# Table of crystals that contain selenium with elastic constant C11, shear modulus and longitudinal speed of sound

Here we collect elastic constant C11, shear modulus and longitudinal speed of sound of 14 crystals that contain selenium, each value calculated with PET-OMat-S+D3(BJ) using UPET.

| crystal | structure | C11 (GPa) | shear modulus (GPa) | longitudinal speed of sound (km/s) |
|---|---|---|---|---|
| MgSe | rock salt | 134.74 | 46 | 5.4 |
| Zn2BeSeS2 | P3m1 | 125.45 | 37 | 5.4 |
| In4SeC2S | I-4 | 110.44 | 36 | 4.6 |
| Ca6SeS5 | P-62m | 101.38 | 38 | 6.1 |
| Zn3HgSe4 | P3m1 | 83.73 | 22 | 3.8 |
| Mg2SeS | P-4m2 | 80.94 | 16 | 5.2 |
| ZnHg2SeS2 | P3m1 | 79.78 | 18 | 3.4 |
| Hg2TeSe | R3m | 66.75 | 13 | 2.8 |
| Cd2SeS | I-42d | 65.19 | 15 | 3.8 |
| ZnAl2Se4 | I-4 | 64.99 | 28 | 4.3 |
| ZnAlInSe4 | I-4 | 58.69 | 22 | 3.7 |
| LiGeBSe4 | I-4 | 58.39 | 16 | 3.6 |
| Mg3PbSe4 | P-43m | 49.60 | 3 | 3.3 |
| CsRbMgSe2 | P-4m2 | 34.64 | 10 | 3.2 |

The longitudinal speed of sound spans from 2.8 km/s for Hg2TeSe to 6.1 km/s for Ca6SeS5. The longitudinal speed of sound and the shear modulus tend to rise together here: a higher longitudinal speed of sound usually comes with a higher shear modulus. Mg2SeS and Zn3HgSe4 do not fit the tendency. With the higher longitudinal speed of sound (5.2 km/s against 3.8 km/s), Mg2SeS still has the lower shear modulus (16 GPa against 22 GPa).